# Table of Fermi velocity, maximum zone-centre phonon frequency without LO shift and mean nearest-neighbour distance for crystals of the CsCl type

The Fermi velocity, maximum zone-centre phonon frequency without LO shift and mean nearest-neighbour distance given here for 10 crystals of the CsCl type are results of optB88-vdW calculations carried out with CP2K 2026.2.

| crystal | mean Fermi velocity (×10⁵ m/s) | max. phonon at Γ, no LO shift (cm⁻¹) | mean nearest-neighbour distance (Å) |
|---|---|---|---|
| YAu | 6.1 | 101 | 3.11 |
| ZrZn | 3.2 | 167 | 2.90 |
| CdAg | 15.7 | 118 | 2.95 |
| NbRu | 3.1 | 111 | 2.75 |
| TaRu | 3.4 | 128 | 2.74 |
| ScAl | 4.4 | 267 | 2.92 |
| YHg | 3.1 | 95 | 3.22 |
| InRh | 3.8 | 159 | 2.82 |
| AlNi | 7.1 | 278 | 2.50 |
| GaRh | 4.5 | 171 | 2.64 |

A tendency is seen for the maximum zone-centre phonon frequency without LO shift to be lower in crystals whose mean nearest-neighbour distance is larger. ScAl does not follow this tendency. Compared with TaRu, it has the larger mean nearest-neighbour distance (2.92 Å against 2.74 Å), but the higher maximum zone-centre phonon frequency without LO shift (267 cm⁻¹ against 128 cm⁻¹).

The largest mean nearest-neighbour distance in the table is found for YHg (3.22 Å), the smallest for AlNi (2.50 Å). A similar mean nearest-neighbour distance does not imply a similar maximum zone-centre phonon frequency without LO shift: ZrZn and ScAl have 2.90 Å and 2.92 Å but 167 cm⁻¹ and 267 cm⁻¹.